For 18 crystals that contain cadmium we calculated the band gaps with PBE, using Quantum ESPRESSO 7.5. The results are collected in the table below. Keep in mind that the geometries come from an earlier relaxation with LDA. The mean atomic mass follows from the formula, so it does not depend on the method used.

| crystal | structure | band gap (eV) | mean atomic mass (u) |
|---|---|---|---|
| Sc2CdS4 | I-4 | 2.33 | 47 |
| MgCdS2 | P3m1 | 2.11 | 50 |
| Mg3Zn2Cd3S8 | Pm | 2.04 | 50 |
| Mg3Cd5S8 | Pm | 1.86 | 56 |
| MgZn4CdS6 | R3m | 1.83 | 49 |
| Sc2CdS4 | Ama2 | 1.81 | 47 |
| MgCdTe2 | P3m1 | 1.47 | 98 |
| AlCdS2Cl | P2/m | 1.43 | 48 |
| ZnCd3S4 | P3m1 | 1.37 | 66 |
| Mg2CdHg2S5 | I-4m2 | 1.00 | 72 |
| ScCdS2Cl | P2/m | 0.92 | 51 |
| InCdS2Cl | P2/m | 0.79 | 65 |
| ZnCdTeSe | Pmm2 | 0.73 | 96 |
| Mg2CdHg2Te5 | I-4m2 | 0.65 | 120 |
| Mg2CdHg2Se5 | I-4m2 | 0.52 | 96 |
| In2CdGeO6 | P-6m2 | 0.00 | 51 |
| LiCdAu2Pt4 | Pmmm | 0.00 | 162 |
| CdHgTeS | R3m | 0.00 | 118 |

For Mg2CdHg2S5 1.00 eV, Mg2CdHg2Se5 0.52 eV, Mg2CdHg2Te5 0.65 eV, where only one element changes down a group of the periodic table, the band gap is not monotonic. The table shows an inverse tendency between band gap and mean atomic mass. A larger band gap mostly comes with a lower mean atomic mass.

MgCdTe2 and In2CdGeO6 go against this tendency. The band gap of MgCdTe2 (1.47 eV) is larger than that of In2CdGeO6 (0.00 eV), yet its mean atomic mass (98 u) is higher than the mean atomic mass of In2CdGeO6 (51 u). The mean band gap is 1.46 eV among the 12 crystals that contain sulfur and 0.56 eV among those that do not.

Band gaps calculated with PBE are usually smaller than measured ones.